Computed density of states near the Fermi level and maximum atomic spin moment, point defects in crystals that contain iron

Below are the density of states near the Fermi level and maximum atomic spin moment for 15 point defects in crystals that contain iron. All values are my own calculations, done with PBEsol in GPAW 26.7.0. Structure relaxation was done earlier, with PBE.

```
crystal,crystal structure,defect,DOS within 0.4 eV of the Fermi level (states/eV per atom),max. spin moment of an atom (μB)
FeRh,CsCl type,25% Mn,0.9,3.517
Fe3N,P6_322,25% B,0.8,2.103
TiFeSb,half-Heusler,"Nb-doped, cell of 24 atoms",0.9,1.079
FeCoNiPt,Pmmm,"25% Au, −1% biaxial strain in the (001) plane",0.8,2.857
Fe,bcc,6.25% Li,1.0,2.277
In2FeS4,spinel,25% Co,0.5,3.174
Fe7Co,Im-3m,"Au-doped, cell of 32 atoms",0.8,2.446
FeCo,R-3m,"Fe-on-Co antisite, cell of 32 atoms",1.3,2.442
Fe3Pt,Cu3Au type,16.7% Co,1.1,2.691
FeNiB2,Pmc2_1,25% S,0.6,1.440
FeSi2,P4/mmm,"B interstitial, cell of 25 atoms",0.4,0.000
FeCoSi,P-3m1,"25% Ga, −1.2% biaxial strain in the (0001) plane",0.7,2.688
MnFeNi2,P4/mmm,25% Co,1.0,3.131
Fe3Re,P6_3/mmc,25% Ti,1.2,0.533
LuFe2,cubic Laves,12.5% Sc,0.9,1.782
```

FeRh with 25% Mn has the largest maximum atomic spin moment in the table, 3.517 μB, and the B interstitial in FeSi2 has the smallest maximum atomic spin moment, 0.000 μB. There is no clear tendency linking density of states near the Fermi level and maximum atomic spin moment among these entries.